The following table reports calculated formation energy and mean nearest-neighbour distance for 16 crystals that contain barium, obtained with LDA in SIESTA.

| crystal | structure | formation energy (eV/atom) | mean nearest-neighbour distance (Å) |
|---|---|---|---|
| BaNaTa2O6 | P4/mmm | -3.35 | 2.153 |
| BaAgP | P6_3/mmc | -0.82 | 2.810 |
| Ba2GePbO6 | P4/mmm | -2.25 | 2.144 |
| BaMnSb2 | I4/mmm | -0.47 | 2.971 |
| BaSrPb2O6 | Imm2 | -2.06 | 2.248 |
| BaCa2Sb2 | P-3m1 | -1.14 | 3.171 |
| BaMg2P2 | P-3m1 | -1.01 | 2.735 |
| BaSn2Sb2 | P-3m1 | -0.40 | 3.046 |
| Ba2NbO4 | I4/mmm | -3.37 | 2.199 |
| BaSrSi4 | P2/m | -0.49 | 2.646 |
| BaSrZrHfO6 | Cm | -3.85 | 2.166 |
| BaPb2P2 | P-3m1 | -0.37 | 2.866 |
| Ba2Ca2Zn3HgO8 | P4/mmm | -2.30 | 2.115 |
| Ba3Ta2PbO9 | P-3m1 | -3.20 | 2.156 |
| BaZr2PbO6 | Pmm2 | -3.42 | 2.169 |
| Ba2MgWSe6 | Fm-3m | -1.13 | 2.695 |

A larger mean nearest-neighbour distance is, for most of the crystals, accompanied by a higher formation energy. For BaCa2Sb2 and BaSrSi4 the trend is reversed: BaCa2Sb2 has the larger mean nearest-neighbour distance of the two (3.171 Å against 2.646 Å), while its formation energy is lower (-1.14 eV/atom against -0.49 eV/atom).

The formation energy ranges from -3.85 eV/atom for BaSrZrHfO6 to -0.37 eV/atom for BaPb2P2. A mean formation energy of -2.98 eV/atom is found for the 8 crystals that contain oxygen, and one of -0.73 eV/atom for all others. A comparison of Ba2GePbO6 and BaSrZrHfO6 reveals a clear difference in formation energy (-2.25 eV/atom and -3.85 eV/atom) despite nearly equal values of the mean nearest-neighbour distance (2.144 Å and 2.166 Å).